Calculated Fermi velocity and net spin moment per atom of crystals that contain cobalt

Below are 12 crystals that contain cobalt. For each, the Fermi velocity and net spin moment per atom were calculated. The calculations used WC in Quantum ESPRESSO 7.5. Before these calculations, the structures had been relaxed with PBEsol.

```json
[
  {"crystal": "CoRh2", "structure": "fluorite", "mean Fermi velocity (×10⁵ m/s)": 2.01, "net moment per atom (μB)": 0.00},
  {"crystal": "Al2CoIr", "structure": "P4/mmm", "mean Fermi velocity (×10⁵ m/s)": 3.82, "net moment per atom (μB)": 0.05},
  {"crystal": "MnCo", "structure": "P4/mmm", "mean Fermi velocity (×10⁵ m/s)": 3.59, "net moment per atom (μB)": 0.37},
  {"crystal": "CoCu3", "structure": "R-3m", "mean Fermi velocity (×10⁵ m/s)": 4.27, "net moment per atom (μB)": 0.40},
  {"crystal": "CoCu2", "structure": "fluorite", "mean Fermi velocity (×10⁵ m/s)": 1.56, "net moment per atom (μB)": 0.56},
  {"crystal": "CoAg2", "structure": "I4/mmm", "mean Fermi velocity (×10⁵ m/s)": 3.02, "net moment per atom (μB)": 0.58},
  {"crystal": "Co2NiRu", "structure": "P-6m2", "mean Fermi velocity (×10⁵ m/s)": 2.92, "net moment per atom (μB)": 0.86},
  {"crystal": "CoNi3", "structure": "Cu3Au type", "mean Fermi velocity (×10⁵ m/s)": 2.39, "net moment per atom (μB)": 0.92},
  {"crystal": "CoNi2", "structure": "fluorite", "mean Fermi velocity (×10⁵ m/s)": 1.51, "net moment per atom (μB)": 1.10},
  {"crystal": "Co2NiIr", "structure": "P-6m2", "mean Fermi velocity (×10⁵ m/s)": 2.90, "net moment per atom (μB)": 1.19},
  {"crystal": "MnCoNiPd", "structure": "P4mm", "mean Fermi velocity (×10⁵ m/s)": 2.60, "net moment per atom (μB)": 1.62},
  {"crystal": "Fe2CoPt", "structure": "Cmmm", "mean Fermi velocity (×10⁵ m/s)": 3.16, "net moment per atom (μB)": 1.83}
]
```

Knowing the net spin moment per atom of a crystal in this table says little about its Fermi velocity. The net spin moment per atom ranges from 0.00 μB for CoRh2 to 1.83 μB for Fe2CoPt. Of the crystals listed, 5 contain nickel. Their net spin moment per atom averages 1.14 μB, against 0.54 μB for the others.